Computed shear modulus and Poisson's ratio for a set of crystals that contain nickel

The table below collects the shear modulus and Poisson's ratio of 12 crystals that contain nickel, all of which were calculated with PBEsol in the unnamed plane-wave code.

| crystal | shear modulus (GPa) | Poisson's ratio |
|---|---|---|
| NiF2 (rutile) | 42.21 | 0.3488 |
| NiGe2 (fluorite) | 35.02 | 0.3711 |
| ThYNi4B4C2 (Cmmm) | 75.29 | 0.3368 |
| TiNiGe (half-Heusler) | 91.14 | 0.2618 |
| TiAlNiRh (P4mm) | 63.17 | 0.3491 |
| Ni2Rh7 (P-31m) | 144.40 | 0.2782 |
| In4NiAg (P4/mmm) | 27.96 | 0.3351 |
| NiIrSi2 (Pmc2_1) | 78.51 | 0.3297 |
| TiNiSi2 (P4/mmm) | 52.02 | 0.3619 |
| Ni3PtSi4Ge4 (I4/mmm) | 37.89 | 0.3764 |
| NiSn2 (P-3m1) | 26.47 | 0.3468 |
| Co2Ni5Pt (I4/mmm) | 114.08 | 0.2908 |

Within this set, Ni2Rh7 has the highest shear modulus, at 144.40 GPa, whereas NiSn2 has the lowest shear modulus, at 26.47 GPa. The shear modulus and the Poisson's ratio tend to run in opposite directions here: a higher shear modulus usually goes together with a lower Poisson's ratio. An exception can be seen in TiAlNiRh compared with In4NiAg, since TiAlNiRh has a higher shear modulus (63.17 GPa as opposed to 27.96 GPa) but a higher Poisson's ratio (0.3491 as opposed to 0.3351).

Whether all of these crystals can be prepared is not something these calculations reveal, and several of them exist so far only on paper.